**Ionisation energy, electron affinity and minimum direct gap of films that contain aluminium**

The following table gives calculated ionisation energy, electron affinity and minimum direct gap for 11 films that contain aluminium. The calculations used PBE0@PBE and were carried out in GPAW. The structures used here were first relaxed with PBEsol. The tabulated values were then calculated on those fixed structures.

| crystal | crystal structure | film | ionisation energy (eV) | electron affinity (eV) | minimum direct gap (eV) |
|---|---|---|---|---|---|
| Al2SbAs(11-20) | P3m1 | 8.4 Å | 5.81 | 3.30 | 2.53 |
| AlInAs2(11-20) | R3m | 6.2 Å | 5.85 | 4.28 | 1.76 |
| AlN(110) | rock salt | 11.5 Å | 5.87 | 2.75 | 3.12 |
| AlSb(10-10) | wurtzite | 3.8 Å | 5.95 | 2.70 | 3.47 |
| AlInAsP(010) | Pm | 14.3 Å | 5.95 | 3.78 | 2.61 |
| AlAs(11-20) | wurtzite | 8.0 Å | 6.28 | 3.29 | 2.99 |
| Al3AsP2(010) | Imm2 | 11.8 Å | 6.31 | 3.96 | 2.97 |
| AlP(110) | zinc blende | 13.6 Å | 6.55 | 4.18 | 2.79 |
| Li3Al2GaO6(100) | C2/m | 13.0 Å | 6.72 | 1.82 | 4.91 |
| GaAlN2(010) | Pmc2_1 | 16.3 Å | 7.11 | 2.72 | 4.49 |
| Al2O3(0001) | R-3c | 13.0 Å | 8.35 | 1.00 | 7.34 |

- Of the crystals listed, AlInAs2(11-20) has the largest electron affinity (4.28 eV) and Al2O3(0001) has the smallest electron affinity (1.00 eV).
- The table shows an inverse tendency between electron affinity and minimum direct gap. A larger electron affinity mostly comes with a smaller minimum direct gap.
- When Al3AsP2(010) and Al2SbAs(11-20) are compared, the tendency is reversed: Al3AsP2(010) has the larger electron affinity, 3.96 eV against 3.30 eV, yet its minimum direct gap is larger, 2.97 eV against 2.53 eV.
- Splitting the table by whether the crystals contain phosphorus gives a mean electron affinity of 3.97 eV for those 3 crystals and 2.73 eV for the rest.